The table lists the density of states near the Fermi level, outward shift of the neighbours and maximum shift of a host atom of 12 point defects in crystals that contain carbon. The values were calculated with PBEsol in Quantum ESPRESSO 7.5.

| crystal | crystal structure | defect | DOS within 0.4 eV of the Fermi level (states/eV per atom) | mean outward shift of neighbours (Å) | max. shift of a host atom (Å) |
|---|---|---|---|---|---|
| Zr2CN | P4/mmm | Zr vacancy (next to 2 C and 4 N), cell of 31 atoms | 0.20 | 0.111 | 0.12 |
| HfTaC2 | R-3m | Hf vacancy, cell of 27 atoms | 0.21 | 0.059 | 0.08 |
| Zr6CN5 | P2/m | Zr vacancy (site 2 of 4), cell of 23 atoms | 0.24 | 0.104 | 0.11 |
| ZrTa3C4 | Pm-3m | C vacancy (next to 6 Ta), cell of 31 atoms | 0.29 | 0.128 | 0.13 |
| TaNbC2 | P4/mmm | Ta vacancy, cell of 31 atoms | 0.32 | 0.021 | 0.07 |
| TaNbCN | Amm2 | Nb vacancy (site 1 of 3), cell of 23 atoms | 0.34 | 0.005 | 0.15 |
| TaNb3C4 | Pm-3m | Nb vacancy, cell of 31 atoms | 0.34 | 0.008 | 0.06 |
| Nb4CN3 | Fmm2 | N vacancy (site 2 of 2), cell of 23 atoms | 0.34 | 0.029 | 0.03 |
| ZrNb3C2N2 | P3m1 | N vacancy (next to 6 Nb), cell of 31 atoms | 0.37 | 0.009 | 0.10 |
| Ta4C3 | R3m | Ta vacancy (site 4 of 4), cell of 27 atoms | 0.39 | 0.044 | 0.09 |
| Zr2AlC | P6_3/mmc | Zr-on-Al antisite, cell of 32 atoms | 0.48 | 0.014 | 0.09 |
| Ti5Si3C | P6_3/mcm | C-on-Si antisite, cell of 36 atoms | 0.55 | -0.059 | 0.24 |

Crystals with a higher density of states near the Fermi level mostly have a smaller outward shift of the neighbours. The Ta vacancy in Ta4C3 and the Nb vacancy in TaNbCN are an exception. The Ta vacancy in Ta4C3 has the higher density of states near the Fermi level (0.39 states/eV per atom against 0.34 states/eV per atom). Yet its outward shift of the neighbours is larger, at 0.044 Å against 0.005 Å. The table holds 5 crystals that contain zirconium. The mean outward shift of the neighbours is 0.073 Å for these and 0.015 Å for the rest. Of the crystals in the table, the C vacancy in ZrTa3C4 has the largest outward shift of the neighbours, at 0.128 Å. The C-on-Si antisite in Ti5Si3C has the smallest, at -0.059 Å.